The table lists the basal-plane product of resistivity and mean free path and elastic constant C12 of 7 crystals of space group P4/mmm that contain platinum, calculated with PBE in VASP 6.6.1.

```
crystal  basal-plane product of resistivity and mean free path (×10⁻¹⁶ Ω m²)  C12 (GPa)
ZnPt                                                                    12.9       96.9
Al2PtRh                                                                  7.6      214.4
Fe2PdPt                                                                  7.2       73.9
AgPt                                                                     7.0       88.6
FePt                                                                     6.9       78.0
CoPt                                                                     5.9       96.9
PdPt                                                                     4.2      140.4
```

At the two ends of the basal-plane product of resistivity and mean free path range are ZnPt, with 12.9 ×10⁻¹⁶ Ω m², and PdPt, with 4.2 ×10⁻¹⁶ Ω m². Knowing the basal-plane product of resistivity and mean free path of a crystal in this table says little about its elastic constant C12.